Here we have 7 crystals of space group I-4. Their elastic constant C44, effective hole mass, minimum optical phonon frequency and elastic constant C33 were computed with PBEsol, using GPAW.

| crystal | C44 (GPa) | hole mass (mₑ) | min. optical phonon at Γ (cm⁻¹) | C33 (GPa) |
|---|---|---|---|---|
| Al4SeC2S | 89.62 | 0.43 | 156.7 | 158 |
| Ga4SeC2S | 81.93 | 0.27 | 101.3 | 161 |
| AlGa4As5 | 52.65 | 0.10 | 85.6 | 109 |
| In4SeC2S | 51.81 | 0.13 | 65.5 | 110 |
| Al4GaAs5 | 51.26 | 0.20 | 97.5 | 108 |
| AlIn4SbP4 | 42.06 | 0.15 | 61.1 | 94 |
| YPS4 | 17.64 | 0.56 | 83.1 | 36 |

The elastic constant C44 and the elastic constant C33 tend to go up together: where the elastic constant C44 is higher, the elastic constant C33 is mostly higher as well. The tendency does not hold for Al4SeC2S and Ga4SeC2S. The elastic constant C44 is 89.62 GPa for Al4SeC2S and 81.93 GPa for Ga4SeC2S, while the elastic constant C33 is 158 GPa and 161 GPa respectively, so the elastic constant C33 of Al4SeC2S is lower. If we split the table, the 3 crystals that contain selenium average 74.45 GPa in elastic constant C44, the remaining ones 40.90 GPa.